# Crystals of space group P6/mmm: density of states near the Fermi level and density

We calculated the density of states near the Fermi level and density of 16 crystals of space group P6/mmm with r2SCAN. The calculations used the unnamed code. The table gives the results. Mean atomic masses are taken from the formula alone.

```
crystal   DOS within 0.2 eV of the Fermi level (states/eV per atom)  density (g/cm³)  mean atomic mass (u)
BaAu5                                                         0.466           13.959                   187
CsAu2                                                         0.195            8.778                   176
PtSn                                                          0.708           12.457                   157
KAu2                                                          0.194            8.585                   144
Cu3W4                                                         0.790           15.838                   132
LaPd2                                                         0.546            8.620                   117
LaGa2                                                         0.461            6.440                    93
In2Ni3Sb                                                      0.655            8.569                    88
InFe                                                          0.540            7.617                    85
LuRh3B2                                                       0.378           10.872                    84
Nb4Cu3                                                        0.862            8.777                    80
YGa2                                                          0.354            6.069                    76
SrZn5                                                         0.352            6.311                    69
SrCu5                                                         0.461            7.159                    68
LaTiAl4                                                       0.574            4.052                    49
NbAl2                                                         0.597            5.026                    49
```

Here, knowing the density says little about the density of states near the Fermi level. Compare CsAu2 and LaPd2. Their densities, 8.778 g/cm³ and 8.620 g/cm³, are almost equal. Their densities of states near the Fermi level, 0.195 states/eV per atom and 0.546 states/eV per atom, are clearly different. The mean density of states near the Fermi level is 0.285 states/eV per atom among the 3 crystals that contain gold and 0.560 states/eV per atom among the remaining ones.